## Mean nearest-neighbour distance and band gap for crystals of space group R3m

We calculated the mean nearest-neighbour distance and band gap of 8 crystals of space group R3m with PBEsol, using SIESTA 5.4.2, and the results are listed below.

```
crystal,mean nearest-neighbour distance (Å),band gap (eV)
NiCuTeSe,2.5268,0.0
Ag3Au3Sn2,2.8770,0.0
Li4NiHg2Sn,2.6374,0.0
In2AsN,2.3084,0.0
Al2In2As3P,2.4783,0.8
AlInCdO4,2.0059,1.0
Al3In2N5,1.9396,1.1
ScZnGaO4,1.9707,2.4
```

If you compare pairs of crystals, the one with the larger band gap mostly has the smaller mean nearest-neighbour distance. Compare Al2In2As3P with In2AsN: Al2In2As3P has a larger band gap (0.8 eV versus 0.0 eV), and still its mean nearest-neighbour distance of 2.4783 Å is larger than the 2.3084 Å of In2AsN.